Calculated distance to the site's neighbours and gap between filled and empty levels of carbon-doped crystals that contain germanium

For 6 carbon-doped crystals that contain germanium, the distance to the site's neighbours and gap between filled and empty levels were calculated with GPAW 26.7.0 at the r2SCAN level and are given in the table.

```
crystal	crystal structure	defect	mean distance to neighbours (Å)	gap between filled and empty levels (eV)
SiGe7	Amm2	C-doped, cell of 32 atoms	2.09	0.0
Si5Ge2	Imm2	C-doped, cell of 28 atoms	2.01	0.2
SiGe	zinc blende	C-doped, cell of 32 atoms	2.09	0.5
Si2GeN4	P2_1/m	C-doped, cell of 28 atoms	1.82	1.3
Si3Ge3N8	R3	C-doped, cell of 28 atoms	1.87	1.6
Ge3N4	I-43d	C-doped, cell of 28 atoms	1.91	1.6
```

Separating the 3 crystals that contain nitrogen from the others gives mean distances to the site's neighbours of 1.87 Å and 2.06 Å, respectively. Crystals with a larger distance to the site's neighbours mostly have a smaller gap between filled and empty levels. C-doped Ge3N4 has a larger distance to the site's neighbours than C-doped Si2GeN4 (1.91 Å against 1.82 Å), but its gap between filled and empty levels is larger (1.6 eV against 1.3 eV).